The table lists the volume per atom and minimum direct gap of 6 crystals with the rock-salt structure, calculated with revPBE+D3(BJ) in CP2K. The mean atomic mass needs no calculation of the crystal. The formula gives it.

```json
[
  {"crystal": "KI", "volume per atom (Å³)": 43.5, "mean atomic mass (u)": 83, "minimum direct gap (eV)": 4.25},
  {"crystal": "RbBr", "volume per atom (Å³)": 42.4, "mean atomic mass (u)": 83, "minimum direct gap (eV)": 4.46},
  {"crystal": "SrS", "volume per atom (Å³)": 26.8, "mean atomic mass (u)": 60, "minimum direct gap (eV)": 2.98},
  {"crystal": "RbI", "volume per atom (Å³)": 50.6, "mean atomic mass (u)": 106, "minimum direct gap (eV)": 4.10},
  {"crystal": "GaN", "volume per atom (Å³)": 9.5, "mean atomic mass (u)": 42, "minimum direct gap (eV)": 2.71},
  {"crystal": "NaI", "volume per atom (Å³)": 32.3, "mean atomic mass (u)": 75, "minimum direct gap (eV)": 3.99}
]
```

Where the mean atomic mass is higher, the volume per atom tends to be larger as well. The volume per atom grows at every step along NaI 32.3 Å³, KI 43.5 Å³, RbI 50.6 Å³, where one element moves down its group. For the 3 crystals that contain iodine, the mean volume per atom is 42.1 Å³. For the rest it is 26.2 Å³.